### Density and maximum zone-centre phonon frequency without LO shift across crystals of space group P-3m1

For 16 crystals of space group P-3m1, I give the density and maximum zone-centre phonon frequency without LO shift below. These are calculated values, obtained with PET-OMat-S as implemented in UPET 0.3.1.

\begin{tabular}{lrr}
\hline
crystal & density (g/cm³) & max. phonon at Γ, no LO shift (cm⁻¹) \\
\hline
Ti2RuC2N & 6.6 & 670.4 \\
CrMo3N4 & 8.5 & 590.5 \\
NbMnBi2 & 9.8 & 170.8 \\
VMnAs2 & 6.7 & 267.6 \\
CuPtSn2 & 10.2 & 217.4 \\
HfTaAlC & 10.6 & 640.1 \\
InAgB2C2 & 6.5 & 980.9 \\
NiMoP2 & 6.6 & 367.2 \\
Sn2PbTe3 & 6.8 & 127.7 \\
FePd & 9.7 & 244.6 \\
Co3Pd2 & 10.1 & 276.0 \\
Ti3Ta3Al2C4 & 8.3 & 643.6 \\
MnTl2CoBr6 & 5.4 & 197.2 \\
Hf2TiC3 & 10.4 & 664.3 \\
Nb2AlAsS4 & 4.5 & 428.9 \\
HfTiN2 & 9.5 & 507.5 \\
\hline
\end{tabular}

- Of all entries, HfTaAlC shows the highest density, 10.6 g/cm³. At the other end is Nb2AlAsS4, with 4.5 g/cm³.
- There is no evident trend connecting the density with the maximum zone-centre phonon frequency without LO shift in these data.
- CuPtSn2 and Hf2TiC3 have nearly the same density (10.2 g/cm³ and 10.4 g/cm³), but clearly different maximum zone-centre phonon frequencies without LO shift: 217.4 cm⁻¹ and 664.3 cm⁻¹.
- Averaged over the 3 crystals that contain hafnium, the density is 10.2 g/cm³, against 7.7 g/cm³ for the rest.